Using VASP with SCAN, the minimum direct gap and ionisation energy were calculated for 7 films with (11-20) faces that contain sulfur, and the results are gathered in the table. All calculations start from structures that had already been relaxed with r2SCAN.

```
crystal,crystal structure,film,minimum direct gap (eV),ionisation energy (eV)
Zn2TeS(11-20),R3m,8.1 Å,2.232,5.7
KYS2(11-20),R-3m,6.1 Å,2.186,4.5
Cd2HgTeS2(11-20),P3m1,4.3 Å,1.962,5.8
CdHgS2(11-20),R3m,4.1 Å,1.863,6.0
Cd2HgS3(11-20),P3m1,8.3 Å,1.577,6.1
CdPb4Te4S(11-20),R3m,8.8 Å,1.328,5.0
Hg3TeS2(11-20),P3m1,8.8 Å,0.841,5.4
```

Within this table, the minimum direct gap and the ionisation energy show no clear relation to each other.